Using r2SCAN in VASP, we computed the maximum gap near the Fermi level and change in volume per atom of 14 selenium-doped crystals that contain antimony. The table summarizes what came out.

| crystal | crystal structure | defect | max. gap near the Fermi level (eV) | change in volume (%) |
|---|---|---|---|---|
| TaCd2SbAs4 | Pmm2 | Se-doped, cell of 32 atoms | 0.22 | -1.44 |
| Ga4SnSb2Te | I-42m | Se-doped, cell of 32 atoms | 0.27 | -1.27 |
| Ga4Sb3As | I-42m | Se-doped, cell of 32 atoms | 0.28 | 1.40 |
| B3SbAs2 | P3m1 | Se-doped, cell of 24 atoms | 0.49 | 0.66 |
| Al5InSb6 | Pm | Se-doped, cell of 24 atoms | 0.52 | -0.99 |
| AlGa2Sb2As | Imm2 | Se-doped, cell of 30 atoms | 0.57 | -0.15 |
| NbFeSb | half-Heusler | Se-doped, cell of 24 atoms | 0.77 | -1.31 |
| Al3Sb2As | P3m1 | Se-doped, cell of 36 atoms | 0.78 | -0.68 |
| Al4SbAsP2 | R3m | Se-doped, cell of 32 atoms | 0.84 | -1.81 |
| AlGaSbAs | R3m | Se-doped, cell of 28 atoms | 0.93 | -0.81 |
| Al2GaSb3 | I-4m2 | Se-doped, cell of 30 atoms | 0.94 | -0.78 |
| SrLiSb | Pnma | Se-doped, cell of 24 atoms | 1.17 | -1.77 |
| Al4SbAs3 | Pmm2 | Se-doped, cell of 32 atoms | 1.29 | -1.70 |
| K2Mg2SbAs | C2/c | Se-doped, cell of 24 atoms | 1.61 | 1.47 |

The largest maximum gap near the Fermi level in the table belongs to Se-doped K2Mg2SbAs, and the smallest maximum gap near the Fermi level belongs to Se-doped TaCd2SbAs4. No clear trend links change in volume per atom to maximum gap near the Fermi level in this set of crystals.